The table below gives the band gap and electron affinity for 10 films with (11-20) faces. All values were obtained from HSE06 calculations carried out in the unnamed plane-wave code. The geometries underlying these results were relaxed with PBEsol in a preceding step.

```
crystal            crystal structure                    film  band gap (eV)  electron affinity (eV)
HfTiCo2Sb2(11-20)                R3m                   6.3 Å           0.52                    3.78
Al2SbP(11-20)                    R3m                  14.4 Å           0.86                    4.34
SrCdSnH2(11-20)                 P3m1                   9.5 Å           0.93                    3.58
AlInSbAs(11-20)                 P3m1                   6.5 Å           1.24                    4.22
K2ZnCdBi2(11-20)               P-6m2                   4.8 Å           1.48                    2.42
B2PN(11-20)                     P3m1                   5.8 Å           1.63                    4.15
MgZn2P2(11-20)                     –  8 Å, Zn at the surface           1.66                    3.32
MgZn4Se4S(11-20)                 R3m                   4.0 Å           3.52                    3.00
Gd2O3(11-20)                   P-3m1                   7.4 Å           3.68                    1.26
LiCuBrCl(11-20)                 P3m1                  11.6 Å           4.01                    2.59
```

A larger band gap is, for most of the crystals, accompanied by a smaller electron affinity. For AlInSbAs(11-20) and HfTiCo2Sb2(11-20) the trend is reversed: AlInSbAs(11-20) has the larger band gap of the two (1.24 eV against 0.52 eV), while its electron affinity is larger (4.22 eV against 3.78 eV). Of all entries, the electron affinity is largest for Al2SbP(11-20), at 4.34 eV, and smallest for Gd2O3(11-20), at 1.26 eV.